Using GPAW with PBE, I obtained outward shift of the neighbours and maximum shift of a host atom for 8 point defects in crystals that contain germanium. These are listed in the table.

```
crystal  crystal structure                                                                              defect  mean outward shift of neighbours (Å)  max. shift of a host atom (Å)
SiGe           zinc blende                                                 Si-on-Ge antisite, cell of 32 atoms                                 −0.04                           0.04
TiPtGe        half-Heusler                                                 Ge-on-Pt antisite, cell of 24 atoms                                  0.05                           0.05
SiGe5                   R3                                   Si-on-Ge antisite (site 5 of 6), cell of 24 atoms                                 −0.05                           0.05
Si7Ge                   R3                                                 Si-on-Ge antisite, cell of 32 atoms                                 −0.05                           0.06
SiGe5N8                 Pm                                           N vacancy (site 1 of 8), cell of 27 atoms                                 −0.08                           0.33
SiGe3                P-4m2                                Ge vacancy (next to 2 Ge and 2 Si), cell of 31 atoms                                 −0.20                           0.35
Ge                P6_3/mmc  Ge vacancy (site 1 of 2), −3% biaxial strain in the (0001) plane, cell of 31 atoms                                 −0.43                           0.44
Si2Ge                   Cm                                          Si vacancy (site 8 of 8), cell of 35 atoms                                 −0.09                           0.59
```

As a rule, the outward shift of the neighbours is smaller where the maximum shift of a host atom is larger, though not in every case. This does not hold for the Ge-on-Pt antisite in TiPtGe and the Si-on-Ge antisite in SiGe. Although the Ge-on-Pt antisite in TiPtGe has the larger maximum shift of a host atom (0.05 Å against 0.04 Å), its outward shift of the neighbours of 0.05 Å is larger than that of the Si-on-Ge antisite in SiGe, −0.04 Å. The largest maximum shift of a host atom in the table belongs to the Si vacancy in Si2Ge (0.59 Å), the smallest to the Si-on-Ge antisite in SiGe (0.04 Å).